## Calculated minimum direct gaps of crystals of space group R-3m

For 10 crystals of space group R-3m, minimum direct gaps were calculated with HSE06@PBE in GPAW and are tabulated below. Prior to these runs, each structure was relaxed with PBE. The column of mean atomic mass needs no calculation, since the formula fixes it.

```
crystal	minimum direct gap (eV)	mean atomic mass (u)
TlBiTe2	0.72	167.1
RbBiSe2	2.05	113.1
InBN2	1.44	38.4
BaCaF4	8.60	42.2
GaAlN2	3.90	31.2
BaSr2P2O8	7.22	38.7
TlBiS2	0.91	119.4
Ca2TeO	1.31	55.9
Rb2O	1.85	62.3
TlBiSe2	0.56	142.8
```

The largest minimum direct gap belongs to BaCaF4 (8.60 eV), the smallest to TlBiSe2 (0.56 eV). A higher mean atomic mass mostly goes with a smaller minimum direct gap.

An exception: RbBiSe2 has the higher mean atomic mass (113.1 u against 38.4 u for InBN2) but a larger minimum direct gap (2.05 eV against 1.44 eV). In a further exception, the mean atomic mass of BaCaF4 is higher than that of GaAlN2, 42.2 u against 31.2 u, while its minimum direct gap is larger, 8.60 eV against 3.90 eV. The mean atomic mass of InBN2 (38.4 u) is close to that of BaSr2P2O8 (38.7 u), while the minimum direct gaps differ clearly (1.44 eV and 7.22 eV).